Crystals of space group P3m1: formation energy, volume per atom and density

This table holds calculated formation energy, volume per atom and density for 11 crystals of space group P3m1. The method was PBE, and the program was CP2K 2026.2. The column of mean atomic mass needs no calculation. The formula fixes it.

| crystal | formation energy (eV/atom) | mean atomic mass (u) | volume per atom (Å³) | density (g/cm³) |
|---|---|---|---|---|
| KNaPb7 | -0.0638 | 168.1 | 36.38 | 7.7 |
| Cd8TeSe3S4 | -0.6019 | 87.0 | 29.08 | 5.0 |
| SiSn | 0.2017 | 73.4 | 28.04 | 4.3 |
| Al2SbP3 | -0.2084 | 44.8 | 24.08 | 3.1 |
| AlGaInP3 | -0.4133 | 50.7 | 22.75 | 3.7 |
| Zr2CoCuSn2 | -0.3937 | 90.4 | 19.17 | 7.8 |
| Si2Sn3C3 | 0.3606 | 56.0 | 16.85 | 5.5 |
| Sc2InN3 | -1.1024 | 41.1 | 15.16 | 4.5 |
| V7GeSnC7 | 0.1960 | 39.5 | 12.72 | 5.2 |
| ScAl3N4 | -1.4137 | 22.7 | 11.58 | 3.3 |
| InB2N3 | -0.0447 | 29.7 | 8.99 | 5.5 |

In most cases, where the mean atomic mass is higher, the volume per atom is larger. Compare Zr2CoCuSn2 and SiSn. Zr2CoCuSn2 has the higher mean atomic mass, 90.4 u against 73.4 u. Its volume per atom, 19.17 Å³, is still smaller than the 28.04 Å³ of SiSn. One more exception concerns Si2Sn3C3 and Al2SbP3. The mean atomic mass is 56.0 u for Si2Sn3C3 and 44.8 u for Al2SbP3, so it is higher for Si2Sn3C3. The volume per atom is 16.85 Å³ for Si2Sn3C3 and 24.08 Å³ for Al2SbP3. So Si2Sn3C3 has the smaller volume per atom here as well.